### Density of states near the Fermi level and work function for a set of films that contain nickel

Calculated with LDA in Quantum ESPRESSO 7.5, the density of states near the Fermi level and work function of 13 films that contain nickel are summarized in the following table. For the geometries, we relied on an earlier relaxation with PBEsol.

```
crystal            crystal structure                     film  DOS within 0.2 eV of the Fermi level (states/eV per atom)  work function (eV)
NiB(001)                        Cmcm                    8.9 Å                                                      0.281               5.508
NiSi2(111)                  fluorite                   15.6 Å                                                      0.327               4.760
Al6Ni5Ru5Ge4(110)                  –  10 Å, Ge at the surface                                                      0.351               4.978
Al3NiCu(11-20)                  P3m1                    6.1 Å                                                      0.356               4.795
BeNi(110)                  CsCl type                   11.0 Å                                                      0.405               5.445
Al2NiRu(110)                  P4/mmm                    6.3 Å                                                      0.485               5.064
Al2Ni(001)                         –  12 Å, Ni at the surface                                                      0.567               4.795
TiAlCoNi(110)                   P4mm                    8.3 Å                                                      0.742               4.596
HfCoNiSi2(100)                 I-4m2                    7.4 Å                                                      0.744               4.689
HfNi(001)                          –   8 Å, Hf at the surface                                                      0.849               4.299
ZrHfNi2(001)                       –   8 Å, Zr at the surface                                                      0.852               4.193
NiW(110)                           –    9 Å, W at the surface                                                      0.916               4.710
CoNiSi(100)                     Pnma                    9.8 Å                                                      0.932               4.668
```

At 5.508 eV, the work function of NiB(001) is the largest in the table. That of ZrHfNi2(001), 4.193 eV, is the smallest. Crystals with a larger work function tend to have a lower density of states near the Fermi level.

For Al2NiRu(110) and NiSi2(111), the trend does not hold: the work function is 5.064 eV for Al2NiRu(110) and 4.760 eV for NiSi2(111), whereas the density of states near the Fermi level is 0.485 states/eV per atom and 0.327 states/eV per atom, respectively, so the density of states near the Fermi level of Al2NiRu(110) is higher. Similar work functions do not guarantee similar densities of states near the Fermi level: NiSi2(111) and NiW(110) have work functions of 4.760 eV and 4.710 eV but densities of states near the Fermi level of 0.327 states/eV per atom and 0.916 states/eV per atom. Separating the 3 crystals that contain hafnium from the rest gives mean work functions of 4.394 eV and 4.932 eV, respectively.